### Crystals of space group Cm that contain sulfur compared by shear modulus, electronic permittivity and band gap

What this table holds is the shear modulus, electronic permittivity and band gap of 14 crystals of space group Cm that contain sulfur. None of it is measured: every value comes from PBEsol calculations run in the unnamed plane-wave code.

| crystal | shear modulus (GPa) | electronic relative permittivity | band gap (eV) |
|---|---|---|---|
| NaYSeS | 29 | 5.8 | 1.90 |
| Na3Y3Se5S | 27 | 6.1 | 1.78 |
| Zn2AlAgSeS3 | 27 | 6.5 | 1.61 |
| AlGa3Te2S4 | 20 | 6.6 | 1.96 |
| Ga3InTe2S4 | 16 | 6.7 | 1.86 |
| MgCdSeS | 16 | 5.5 | 1.50 |
| Li2MgSiSe3S | 16 | 4.9 | 2.35 |
| Mg2Cd2Se3S | 15 | 5.7 | 1.43 |
| Mg4TeS3 | 15 | 4.6 | 1.83 |
| La4C4SO3 | 14 | 5.2 | 2.36 |
| GaIn3Te2S4 | 12 | 6.4 | 1.56 |
| CuAg2Se2C3SN3 | 9 | 4.3 | 1.78 |
| NaLi2TaSe3S | 4 | 3.0 | 2.66 |
| Na2LiTaSe3S | 4 | 2.7 | 2.71 |

For Zn2AlAgSeS3 and GaIn3Te2S4 the electronic permittivity barely differs (6.5, 6.4), whereas the shear modulus clearly does (27 GPa, 12 GPa). There is a tendency here: where the electronic permittivity is higher, the shear modulus is usually higher too.

An exception is Ga3InTe2S4: its electronic permittivity is higher than that of NaYSeS (6.7 against 5.8), yet its shear modulus is lower (16 GPa against 29 GPa). Likewise, if you compare GaIn3Te2S4 with Li2MgSiSe3S, you find that the electronic permittivity of GaIn3Te2S4 is higher, at 6.4 versus 4.9, but the shear modulus of GaIn3Te2S4 (12 GPa) is lower than that of Li2MgSiSe3S (16 GPa). Of the crystals here, 3 contain lithium. Their mean shear modulus is 8 GPa, against 18 GPa for the others.